I ran rev-vdW-DF2 calculations in CP2K for 10 crystals of space group I4/mmm, and the table gives the resulting density, mean nearest-neighbour distance and density of states near the Fermi level. The mean atomic mass was derived from the formula rather than from the runs.

```json
[
  {"crystal": "SrN2", "density (g/cm³)": 4.18, "mean nearest-neighbour distance (Å)": 1.69, "mean atomic mass (u)": 39, "DOS within 0.2 eV of the Fermi level (states/eV per atom)": 0.520},
  {"crystal": "BaFe2P2", "density (g/cm³)": 5.75, "mean nearest-neighbour distance (Å)": 2.43, "mean atomic mass (u)": 62, "DOS within 0.2 eV of the Fermi level (states/eV per atom)": 0.520},
  {"crystal": "YFe2Si2", "density (g/cm³)": 5.76, "mean nearest-neighbour distance (Å)": 2.42, "mean atomic mass (u)": 51, "DOS within 0.2 eV of the Fermi level (states/eV per atom)": 0.896},
  {"crystal": "ZrFe2Si2", "density (g/cm³)": 6.29, "mean nearest-neighbour distance (Å)": 2.38, "mean atomic mass (u)": 52, "DOS within 0.2 eV of the Fermi level (states/eV per atom)": 0.739},
  {"crystal": "SrFe2As2", "density (g/cm³)": 6.38, "mean nearest-neighbour distance (Å)": 2.51, "mean atomic mass (u)": 70, "DOS within 0.2 eV of the Fermi level (states/eV per atom)": 0.661},
  {"crystal": "SrPd2P2", "density (g/cm³)": 6.74, "mean nearest-neighbour distance (Å)": 2.55, "mean atomic mass (u)": 72, "DOS within 0.2 eV of the Fermi level (states/eV per atom)": 0.383},
  {"crystal": "SrPd2As2", "density (g/cm³)": 7.31, "mean nearest-neighbour distance (Å)": 2.74, "mean atomic mass (u)": 90, "DOS within 0.2 eV of the Fermi level (states/eV per atom)": 0.408},
  {"crystal": "NbAs2", "density (g/cm³)": 7.82, "mean nearest-neighbour distance (Å)": 2.79, "mean atomic mass (u)": 81, "DOS within 0.2 eV of the Fermi level (states/eV per atom)": 0.502},
  {"crystal": "HfTa2C3", "density (g/cm³)": 14.02, "mean nearest-neighbour distance (Å)": 2.23, "mean atomic mass (u)": 96, "DOS within 0.2 eV of the Fermi level (states/eV per atom)": 0.284},
  {"crystal": "GaAu2", "density (g/cm³)": 14.80, "mean nearest-neighbour distance (Å)": 2.81, "mean atomic mass (u)": 155, "DOS within 0.2 eV of the Fermi level (states/eV per atom)": 0.322}
]
```

The lowest density belonged to SrN2 (4.18 g/cm³) and the highest density to GaAu2 (14.80 g/cm³). Crystals with a higher mean atomic mass mostly had a higher density as well. This did not hold for BaFe2P2 compared with YFe2Si2. With a higher mean atomic mass of 62 u against 51 u, BaFe2P2 still had a lower density, 5.75 g/cm³ against 5.76 g/cm³. For reference, density follows from the mean atomic mass and the volume per atom: mass in u divided by volume in Å³, then multiplied by 1.6605 for g/cm³. I split the table into the 4 crystals that contain iron and the remainder. The mean density was 6.04 g/cm³ for the first group and 9.14 g/cm³ for the second.